### Table: formation energy and mean nearest-neighbour distance for crystals that contain germanium

The table below gives the formation energy and mean nearest-neighbour distance of 8 crystals that contain germanium, all calculated with vdW-DF in SIESTA.

| crystal | structure | formation energy (eV/atom) | mean nearest-neighbour distance (Å) |
|---|---|---|---|
| SiGeO4 | C2 | -2.249 | 1.7083 |
| Li4GeS2O2 | Cmcm | -1.569 | 2.0690 |
| Ti2GePbO6 | I4mm | -2.479 | 1.9794 |
| Mg8Si3Ge | Pm-3m | -0.226 | 2.7902 |
| Ge2SnO6 | C2 | -1.444 | 1.8320 |
| Li8Ge2SO7 | Pm | -1.946 | 1.9265 |
| SiGe | wurtzite | 0.068 | 2.4670 |
| Li4GeS3O | Cmc2_1 | -1.374 | 2.1127 |

Of the crystals in the table, Mg8Si3Ge has the largest mean nearest-neighbour distance, 2.7902 Å, and SiGeO4 the smallest mean nearest-neighbour distance, 1.7083 Å. There is a tendency for the mean nearest-neighbour distance to be larger in crystals whose formation energy is higher. Ge2SnO6 and Ti2GePbO6 go against this. The formation energy of Ge2SnO6 is higher (-1.444 eV/atom against -2.479 eV/atom), but its mean nearest-neighbour distance is smaller (1.8320 Å against 1.9794 Å).